## Minimum direct gaps for crystals that contain oxygen

For 10 crystals that contain oxygen, the minimum direct gaps were calculated with SCAN in GPAW 26.7.0. The values are given below. Geometries: relaxed earlier with r2SCAN. The column of mean atomic mass was obtained from the formula alone.

| crystal | structure | minimum direct gap (eV) | mean atomic mass (u) |
|---|---|---|---|
| KLaZrHfO6 | I-4 | 4.4 | 54.4 |
| Si3SnO8 | Fmm2 | 4.2 | 27.6 |
| NaLaZrHfO6 | I-4 | 4.4 | 52.8 |
| LiLaZrHfO6 | I-4 | 4.3 | 51.2 |
| Ge2SnS2O4 | P1 | 2.2 | 43.6 |
| SnPbO3 | cubic perovskite | 3.3 | 74.8 |
| SiGe3O8 | C2/m | 3.0 | 31.2 |
| MgGe3O7 | C2 | 3.7 | 32.2 |
| HfGe3O8 | P2/m | 2.1 | 43.7 |
| SrBi2O6 | P-31m | 2.0 | 66.8 |

No clear relation between the mean atomic mass and the minimum direct gap is seen in this table. A mean minimum direct gap of 4.4 eV is found for the 3 crystals that contain lanthanum, against 2.9 eV for the rest.